Ionisation energy, electron affinity and minimum direct gap across films with (100) faces that contain oxygen

Table below has 6 films with (100) faces that contain oxygen. Columns: ionisation energy, electron affinity and minimum direct gap. All values calculated with LAK in VASP. Note on geometry. Relaxed earlier with PBE, a different method.

| crystal | crystal structure | film | ionisation energy (eV) | electron affinity (eV) | minimum direct gap (eV) |
|---|---|---|---|---|---|
| Y2Si3N4O3(100) | P-42_1m | 11.5 Å | 4.72 | 2.7 | 2.079 |
| ZrO2(100) | – | 9 Å, Zr at the surface | 5.41 | 2.1 | 3.529 |
| Nb2O5(100) | C2/m | 19.4 Å | 6.17 | 4.3 | 2.331 |
| BaSeO4(100) | Pnma | 4.6 Å | 7.40 | 2.7 | 4.736 |
| NbVO5(100) | Pmn2_1 | 3.7 Å | 7.43 | 4.6 | 2.848 |
| MgSiO3(100) | C2/m | 18.8 Å | 8.13 | 2.9 | 5.420 |

Sorting by minimum direct gap roughly sorts by ionisation energy too. A larger minimum direct gap mostly goes with a higher ionisation energy. Compare ZrO2(100) and Nb2O5(100). ZrO2(100) has the larger minimum direct gap, 3.529 eV against 2.331 eV. But its ionisation energy is lower, 5.41 eV against 6.17 eV. Largest value of minimum direct gap is for MgSiO3(100) (5.420 eV). Smallest is for Y2Si3N4O3(100) (2.079 eV).